# Films that contain cadmium: calculated electron affinity, minimum direct gap, surface energy and mean nearest-neighbour distance

We used Quantum ESPRESSO with PBE to calculate the electron affinity, minimum direct gap, surface energy and mean nearest-neighbour distance of 11 films that contain cadmium, and the table summarizes what came out.

```
crystal            crystal structure    film  electron affinity (eV)  minimum direct gap (eV)  surface energy (J/m²)  mean nearest-neighbour distance (Å)
CdF2(110)                   fluorite   3.9 Å                     4.7                    3.212                  0.408                               2.2550
V2Cd2O7(110)                    C2/m  16.6 Å                     4.6                    2.659                  0.343                               1.8167
Zn2Cd3Se3S2(010)                  Cm   4.2 Å                     3.7                    2.137                  0.234                               2.3907
ZnCdTe2(11-20)                   R3m   4.5 Å                     3.3                    2.088                  0.156                               2.6560
CdSiSbN(11-20)                  P3m1   3.9 Å                     3.3                    1.755                  0.280                               1.9993
Cd5Te4S(11-20)                   R3m   9.2 Å                     4.1                    1.350                  0.172                               2.7307
CdHgS2(100)                   Pmn2_1   8.5 Å                     4.6                    1.325                  0.213                               2.5106
Cd5Te2Se2S(11-20)                R3m   8.9 Å                     4.2                    1.313                  0.197                               2.6401
Cd4HgTe5(100)                   Imm2   9.4 Å                     4.1                    1.158                  0.178                               2.8186
CdHgSeS(11-20)                   R3m   8.6 Å                     4.6                    1.011                  0.202                               2.5587
CdSb(001)                       Pbca   8.7 Å                     3.8                    0.745                  0.231                               2.8334
```

CdF2(110) stands out with the largest minimum direct gap, 3.212 eV, whereas the smallest value, 0.745 eV, is found for CdSb(001). The mean nearest-neighbour distance and the minimum direct gap broadly move in opposite directions: a larger mean nearest-neighbour distance usually comes with a smaller minimum direct gap. ZnCdTe2(11-20) and CdHgS2(100) run against this tendency. Although the mean nearest-neighbour distance of ZnCdTe2(11-20) is larger, 2.6560 Å as against 2.5106 Å, its minimum direct gap (2.088 eV) is larger than that of CdHgS2(100) (1.325 eV). The same holds for Cd5Te4S(11-20) relative to CdHgSeS(11-20), where the mean nearest-neighbour distance is larger for Cd5Te4S(11-20) (2.7307 Å versus 2.5587 Å) while the minimum direct gap is larger for Cd5Te4S(11-20), at 1.350 eV against 1.011 eV. The mean minimum direct gap is 1.165 eV among the 3 crystals that contain mercury and 1.907 eV among those that do not.